Every value in the table below is a calculated one: CP2K was used with PBEsol to obtain the degree of spin polarisation near the Fermi level, density of states near the Fermi level and net spin moment per atom of 12 crystals of space group P4/mmm. It should be kept in mind that these calculations cannot show whether each crystal can be made. Some exist only on paper.

```
crystal     degree of spin polarisation (%)  DOS within 0.2 eV of the Fermi level (states/eV per atom)  net moment per atom (μB)
La2VAlO6                                 74                                                      0.212                      0.17
CaFeO2                                   60                                                      0.430                      0.75
Mn3Zn4W                                  12                                                      0.506                      1.18
Mn2Pd5Pt                                  5                                                      1.000                      1.09
Al4Co2NiIr                               39                                                      0.391                      0.10
MnFe6Pt                                  24                                                      0.891                      2.25
ZnCoPb2S4                                82                                                      0.570                      0.25
Mn3BN3                                    1                                                      0.556                      1.28
SrFeO2                                   67                                                      0.449                      0.77
VPb2BiO6                                 66                                                      0.167                      0.10
MgFeO2                                   59                                                      0.412                      0.73
Mn3Zn4Mo                                 13                                                      0.520                      1.18
```

Crystals with a larger net spin moment per atom tend to have a lower degree of spin polarisation near the Fermi level, although the trend is not strict. Look at SrFeO2 and Al4Co2NiIr to see that the rule is not strict: SrFeO2 has a larger net spin moment per atom (0.77 μB against 0.10 μB), but a higher degree of spin polarisation near the Fermi level (67 % against 39 %). ZnCoPb2S4 stands out with the highest degree of spin polarisation near the Fermi level in the table (82 %), while the lowest degree of spin polarisation near the Fermi level belongs to Mn3BN3 (1 %).